**Table of calculated degree of spin polarisation near the Fermi level and lattice parameter a for crystals of space group Pmm2 that contain tin**

The following table contains 6 crystals of space group Pmm2 that contain tin. For each, the degree of spin polarisation near the Fermi level and lattice parameter a were computed with PBE in VASP 6.6.1.

```
crystal    degree of spin polarisation (%)   a (Å)
Co3Ag3Sn2                             65.0  4.4819
Co3Ni3Sn2                             62.0  4.2613
CoAg2Sn                               56.1  4.6395
CoNiSn2                               52.1  3.4301
RuSnPb2O6                             23.8  4.0532
TiSiSnC                                5.5  3.0560
```

The highest degree of spin polarisation near the Fermi level in the table belongs to Co3Ag3Sn2 (65.0 %), the lowest to TiSiSnC (5.5 %). A higher degree of spin polarisation near the Fermi level mostly goes together with a larger lattice parameter a in this table. One departure from the trend concerns Co3Ag3Sn2 and CoAg2Sn. With a degree of spin polarisation near the Fermi level of 65.0 %, Co3Ag3Sn2 lies above CoAg2Sn at 56.1 %, but its lattice parameter a, 4.4819 Å, is smaller than that of CoAg2Sn, 4.6395 Å.